# Crystals of space group P4/mmm that contain oxygen: formation energy and density of states near the Fermi level

PBE calculations in VASP supplied the formation energy and density of states near the Fermi level of the 16 crystals of space group P4/mmm that contain oxygen in the following table. Only the mean atomic mass is not a computed value. It is given by the formula of each crystal.

| crystal | mean atomic mass (u) | formation energy (eV/atom) | DOS within 0.2 eV of the Fermi level (states/eV per atom) |
|---|---|---|---|
| BaCo2Bi2O | 114.9 | −0.30 | 1.08 |
| CuHgPb2O4 | 92.8 | −0.71 | 0.11 |
| TlCuPb2O5 | 84.7 | −0.71 | 0.43 |
| SnPbBi2O6 | 84.0 | −0.84 | 0.16 |
| WSO6 | 39.0 | −0.90 | 0.52 |
| RbRu2SbO6 | 50.5 | −0.99 | 0.45 |
| BaZnCd2O4 | 61.4 | −1.06 | 0.10 |
| Ba3CaAs2O | 88.3 | −1.29 | 0.21 |
| AlNiBi2O6 | 60.0 | −1.42 | 0.10 |
| Ca2ScAuO4 | 48.3 | −2.13 | 0.27 |
| Ba2VBiO6 | 63.1 | −2.18 | 0.19 |
| Ba2VPO6 | 45.3 | −2.25 | 0.22 |
| Sr2MnCrO6 | 37.8 | −2.32 | 0.42 |
| Sr2NbSbO6 | 48.6 | −2.38 | 0.18 |
| Ba2NbSnO6 | 58.2 | −2.50 | 0.07 |
| Y2AlFeO6 | 35.7 | −2.68 | 0.25 |

On the whole, the mean atomic mass is higher where the formation energy is higher. An exception is WSO6: its formation energy is higher than that of Ba2VBiO6 (−0.90 eV/atom against −2.18 eV/atom), yet its mean atomic mass is lower (39.0 u against 63.1 u). The 3 crystals that contain lead have a mean formation energy of −0.75 eV/atom, the remainder one of −1.72 eV/atom. The highest formation energy belongs to BaCo2Bi2O (−0.30 eV/atom) and the lowest to Y2AlFeO6 (−2.68 eV/atom).